### Density of states near the Fermi level and density of crystals of two elements

Below are the calculated density of states near the Fermi level and density of 7 crystals of two elements. The calculations used LDA as implemented in Quantum ESPRESSO 7.5.

```json
[
  {"crystal": "OsO2", "structure": "rutile", "DOS within 0.2 eV of the Fermi level (states/eV per atom)": 0.510, "density (g/cm³)": 11.903},
  {"crystal": "NbO", "structure": "Pm-3m", "DOS within 0.2 eV of the Fermi level (states/eV per atom)": 0.373, "density (g/cm³)": 7.513},
  {"crystal": "NiTe2", "structure": "CdI2 type", "DOS within 0.2 eV of the Fermi level (states/eV per atom)": 0.520, "density (g/cm³)": 8.112},
  {"crystal": "HfSi2", "structure": "Fddd", "DOS within 0.2 eV of the Fermi level (states/eV per atom)": 0.296, "density (g/cm³)": 8.457},
  {"crystal": "Hf4W3", "structure": "Imm2", "DOS within 0.2 eV of the Fermi level (states/eV per atom)": 1.062, "density (g/cm³)": 16.610},
  {"crystal": "NiAs2", "structure": "Pnnm", "DOS within 0.2 eV of the Fermi level (states/eV per atom)": 0.402, "density (g/cm³)": 7.360},
  {"crystal": "YMg", "structure": "CsCl type", "DOS within 0.2 eV of the Fermi level (states/eV per atom)": 1.218, "density (g/cm³)": 3.697}
]
```

The highest density of states near the Fermi level in the table belongs to YMg (1.218 states/eV per atom), the lowest to HfSi2 (0.296 states/eV per atom). In this table, density of states near the Fermi level and density show no clear relation to each other.